Density of states near the Fermi level, mean nearest-neighbour distance and density, computed for crystals that contain tungsten

Listed are 13 crystals that contain tungsten. For each, density of states near the Fermi level, mean nearest-neighbour distance and density were calculated with LDA, using VASP.

```
crystal    structure  DOS within 0.2 eV of the Fermi level (states/eV per atom)  mean nearest-neighbour distance (Å)  density (g/cm³)
WSi2C3         I-4m2                                                        0.5                                1.910            6.888
NbWTe2Se2       P3m1                                                        0.6                                2.613            8.544
TiZn6W        P4/mmm                                                        0.4                                2.668            9.549
WSiGe           I4mm                                                        0.2                                2.613           11.290
WBiI           P-6m2                                                        0.9                                2.825           11.918
TaWMo3N5        P3m1                                                        0.4                                2.154           12.054
W2Si           P-31m                                                        0.4                                2.404           12.700
TiTaW2Mo4     P4/mmm                                                        0.6                                2.707           13.273
NbW2C2N         P3m1                                                        0.2                                2.173           13.354
TaWN2           P3m1                                                        0.7                                1.957           13.487
TaW2N3         P-6m2                                                        0.4                                2.181           16.114
TaWN            P3m1                                                        0.6                                2.151           16.975
TaW2            Fmmm                                                        0.4                                2.706           19.080
```

Mean nearest-neighbour distance and density show no clear relation in this table. Mean nearest-neighbour distance is almost equal for TaWMo3N5 (2.154 Å) and TaWN (2.151 Å), whereas density is 12.054 g/cm³ and 16.975 g/cm³ respectively. Mean nearest-neighbour distance ranges from 1.910 Å for WSi2C3 to 2.825 Å for WBiI.